Below are LDA values of elastic constant C12, density and elastic constant C11 for 12 crystals that contain tellurium, all calculated with CP2K 2026.2.

```
crystal               C12 (GPa)  density (g/cm³)  C11 (GPa)
Ag2Te (antifluorite)         74            8.114       67.4
Co2NiTe4 (spinel)            74            8.046      171.4
Hg4TeSe3 (P3m1)              47            8.194       72.3
CdHgTeS (P3m1)               44            6.766       72.1
CdPbTeSe (R3m)               42            8.162       93.8
Cd2TeS (R3m)                 40            5.550       78.1
Cd2TeS (P-4m2)               33            5.561       82.7
SnPb2Te2S (P-3m1)            26            7.864       96.0
Sb2Te3 (R-3m)                22            6.632       85.3
AlGaCdTe4 (I-4)              22            5.521       50.0
YTe (rock salt)              15            6.564      194.2
B2Te5 (I4/m)                 -2            6.183       64.9
```

For Ag2Te and CdPbTeSe, the density is almost the same, 8.114 g/cm³ and 8.162 g/cm³, whereas the elastic constant C12 is clearly different, 74 GPa and 42 GPa. The elastic constant C12 is usually higher where the density is higher. Sb2Te3 runs against this trend: its density is higher than that of Cd2TeS (R3m) (6.632 g/cm³ against 5.550 g/cm³), yet its elastic constant C12 is lower (22 GPa against 40 GPa). B2Te5 and AlGaCdTe4 likewise deviate from the trend. With 6.183 g/cm³, the density of B2Te5 is higher than the 5.521 g/cm³ of AlGaCdTe4, but the elastic constant C12 of B2Te5 is lower: -2 GPa against 22 GPa.